In this exercise we work with 6 single layers that contain tellurium, whose mean nearest-neighbour distance, work function and density of states near the Fermi level were computed at the PBE+D3(BJ) level in Quantum ESPRESSO 7.5.

```
crystal  mean nearest-neighbour distance (Å)  work function (eV)  DOS within 0.2 eV of the Fermi level (states/eV per atom)
B2TeS2                                  2.05                3.66                                                      0.329
As2TeC2                                 2.09                4.66                                                      0.245
Ge2P2Te                                 2.43                4.87                                                      0.370
SiTe2                                   2.71                4.72                                                      0.441
In2Te3                                  2.93                5.28                                                      0.396
In3Te4                                  2.94                4.92                                                      0.195
```

Mean nearest-neighbour distance and work function tend to move together here, a larger mean nearest-neighbour distance mostly coming with a larger work function. Against the tendency, SiTe2 combines a larger mean nearest-neighbour distance than Ge2P2Te (2.71 Å against 2.43 Å) with a work function that is smaller (4.72 eV against 4.87 eV).